Mean nearest-neighbour distance and density for a set of crystals of four elements

For 11 crystals of four elements, the mean nearest-neighbour distance and density below were calculated with PBEsol in SIESTA. Unlike the other columns, the mean atomic mass comes from the formula, not from the calculations.

\begin{tabular}{lrrr}
\hline
crystal & mean atomic mass (u) & mean nearest-neighbour distance (Å) & density (g/cm³) \\
\hline
SrZrPI (R3m) & 84 & 2.80 & 5.288 \\
Zr2HfTiO8 (Cmm2) & 45 & 2.02 & 6.171 \\
AlGaAsN (Cm) & 46 & 2.08 & 4.664 \\
SnPbSeS (P2\_1/m) & 109 & 2.93 & 6.859 \\
TiTaNbAl9 (Fmm2) & 47 & 2.70 & 4.989 \\
MgHgPb2As4 (I-4) & 117 & 2.66 & 6.487 \\
TiNb2MoN4 (P-3m1) & 48 & 2.17 & 7.833 \\
AlIn4Sb3N2 (R3m) & 88 & 2.41 & 5.706 \\
LiLaZn4Ge4 (P4mm) & 70 & 2.61 & 6.107 \\
TiTaGaO6 (P4\_2nm) & 44 & 1.97 & 6.780 \\
SiSnPbC (Pm) & 92 & 2.38 & 6.618 \\
\hline
\end{tabular}

Of these, SnPbSeS has the largest mean nearest-neighbour distance (2.93 Å) and TiTaGaO6 the smallest mean nearest-neighbour distance (1.97 Å). Crystals with a higher mean atomic mass mostly have a larger mean nearest-neighbour distance. SiSnPbC breaks this tendency: its mean atomic mass is higher than that of TiTaNbAl9 (92 u against 47 u), yet its mean nearest-neighbour distance is smaller (2.38 Å against 2.70 Å).